The table below lists the maximum shift of a host atom, outward shift of the neighbours and defect formation energy of 9 point defects in crystals that contain calcium, all calculated with SevenNet-0 in SevenNet.

```
crystal     crystal structure                               defect  max. shift of a host atom (Å)  mean outward shift of neighbours (Å)  defect formation energy (eV)
Na3CaLuSe4              P-43m  Na-on-Ca antisite, cell of 36 atoms                           0.14                                -0.005                         1.042
CaSi2                  P4_332         Si vacancy, cell of 23 atoms                           0.54                                -0.184                         0.265
CaAg                     Cmcm         Ca vacancy, cell of 23 atoms                           0.15                                 0.060                         1.639
SrCa2F6                I4/mmm         Sr vacancy, cell of 35 atoms                           0.23                                 0.198                        12.878
Ca2AsH                 P4/mmm          H vacancy, cell of 31 atoms                           0.15                                 0.150                         0.800
CaGa2Sb2                 R-3m         Ca vacancy, cell of 34 atoms                           0.05                                 0.046                         1.889
CaLi4MgSi2                R3m         Mg vacancy, cell of 31 atoms                           1.37                                -0.109                         0.331
CaAl2Ni3               P6/mmm  Al-on-Ni antisite, cell of 36 atoms                           0.13                                 0.020                         0.022
Ca3PbF8                 Pm-3m  Pb-on-Ca antisite, cell of 24 atoms                           0.11                                 0.107                         4.758
```

No crystal in the table has a defect formation energy above that of the Sr vacancy in SrCa2F6, which comes to 12.878 eV, and none falls below that of the Al-on-Ni antisite in CaAl2Ni3, at 0.022 eV. The outward shift of the neighbours and the defect formation energy move together for most of these crystals, a larger outward shift of the neighbours generally coming with a higher defect formation energy. The comparison of the H vacancy in Ca2AsH with the Ca vacancy in CaGa2Sb2 goes against the trend. With 0.150 Å to 0.046 Å, the H vacancy in Ca2AsH has the larger outward shift of the neighbours, but with 0.800 eV to 1.889 eV, its defect formation energy is the lower of the two. The defects are taken to be neutral, and the energies count atoms as exchanged with the elements in their pure form.